The table below lists the bulk modulus, Young's modulus and density of states near the Fermi level of 7 crystals of three elements, calculated with PBE+D3(BJ) in VASP 6.6.1.

```
crystal         bulk modulus (GPa)  Young's modulus (GPa)  DOS within 0.2 eV of the Fermi level (states/eV per atom)
CuIBr (P-4m2)                 21.2                  19.31                                                        1.1
TiSnTe4 (P2/m)                37.5                  41.36                                                        0.5
SnSeS (P-3m1)                 34.9                  53.18                                                        0.4
NiSbTe4 (P2/m)                58.2                  54.74                                                        0.6
Sn2SeS3 (P3m1)                35.4                  55.11                                                        0.4
NbSbSe4 (P2/m)                39.0                  65.85                                                        0.2
Ti2SeS3 (P3m1)                44.1                  80.09                                                        0.2
```

On average, the density of states near the Fermi level comes to 0.3 states/eV per atom for the 4 crystals that contain selenium and to 0.7 states/eV per atom for the remaining ones. The density of states near the Fermi level mostly falls as the Young's modulus rises. NiSbTe4 does not fit this tendency. Its Young's modulus is higher than that of TiSnTe4 (54.74 GPa against 41.36 GPa), yet its density of states near the Fermi level is higher (0.6 states/eV per atom against 0.5 states/eV per atom).